We now look at 8 films with (100) faces. Their ionisation energy, band gap and electron affinity, as given below, come from r2SCAN calculations carried out in the unnamed plane-wave code. All structures had first been relaxed with PBEsol, and the calculations were then done on those structures.

| crystal | crystal structure | film | ionisation energy (eV) | band gap (eV) | electron affinity (eV) |
|---|---|---|---|---|---|
| CsAg3S2(100) | C2/m | 7.3 Å | 4.13 | 1.3 | 2.88 |
| In5Sb2P3(100) | I-4m2 | 8.7 Å | 4.87 | 0.9 | 3.94 |
| Ga5SbAs2P2(100) | Imm2 | 8.0 Å | 4.87 | 0.9 | 4.01 |
| In2CuAgS4(100) | I-4 | 14.0 Å | 5.24 | 1.1 | 4.13 |
| AlGaAg2As2I2(100) | C2 | 9.2 Å | 5.04 | 0.9 | 4.17 |
| InAgSe2(100) | P4/nmm | 7.9 Å | 4.85 | 0.2 | 4.66 |
| TiCrO4(100) | Pmn2_1 | 4.4 Å | 5.39 | 0.3 | 5.06 |
| TiCdCu2S4(100) | I-42m | 8.2 Å | 6.28 | 0.7 | 5.57 |

The largest band gap in the table belongs to CsAg3S2(100) (1.3 eV). The smallest band gap belongs to InAgSe2(100) (0.2 eV). Crystals with a larger electron affinity mostly have a smaller band gap, although this is a tendency rather than a strict rule. Compare In2CuAgS4(100) with In5Sb2P3(100). Although the electron affinity of In2CuAgS4(100) (4.13 eV) is larger than that of In5Sb2P3(100) (3.94 eV), the band gap of In2CuAgS4(100) (1.1 eV) is larger than that of In5Sb2P3(100) (0.9 eV). Likewise, TiCdCu2S4(100) and InAgSe2(100) do not follow the tendency. With 5.57 eV, the electron affinity of TiCdCu2S4(100) is larger than the 4.66 eV of InAgSe2(100), but its band gap of 0.7 eV is larger than the 0.2 eV found for InAgSe2(100). For the 3 crystals that contain sulfur, the mean band gap comes to 1.0 eV. The remaining crystals average 0.6 eV.